# Calculated density of states near the Fermi level, band gap and mean nearest-neighbour distance of crystals that contain sulfur

Listed here are 10 crystals that contain sulfur with their density of states near the Fermi level, band gap and mean nearest-neighbour distance, all calculated at the r2SCAN level using VASP 6.6.1.

| crystal | structure | DOS within 0.2 eV of the Fermi level (states/eV per atom) | band gap (eV) | mean nearest-neighbour distance (Å) |
|---|---|---|---|---|
| CaYSbS | P4/mmm | 0.02 | 0.00 | 3.00 |
| Ag3H2S | Immm | 0.11 | 0.00 | 2.08 |
| Cd3SnTe2S2 | P4/mmm | 0.14 | 0.00 | 2.86 |
| CdSnS2 | P4/mmm | 0.15 | 0.00 | 2.81 |
| LiTa2AgS6 | Cmmm | 0.17 | 0.00 | 2.49 |
| ZrHfTiS6 | P3m1 | 0.28 | 0.00 | 2.51 |
| CuS | P4_2/mmc | 0.38 | 0.00 | 2.29 |
| TaNbS5 | I4mm | 0.42 | 0.00 | 2.32 |
| Hg2SeS | R-3m | 0.47 | 0.00 | 2.80 |
| Ba2AlOsS6 | Fm-3m | 0.76 | 0.00 | 2.57 |

Knowing the mean nearest-neighbour distance of a crystal here says little about its density of states near the Fermi level. For CdSnS2 and Hg2SeS the mean nearest-neighbour distance is almost equal (2.81 Å, 2.80 Å), whereas the density of states near the Fermi level is 0.15 states/eV per atom for one and 0.47 states/eV per atom for the other. At the top end, CaYSbS reaches a mean nearest-neighbour distance of 3.00 Å, and at the bottom end Ag3H2S has 2.08 Å.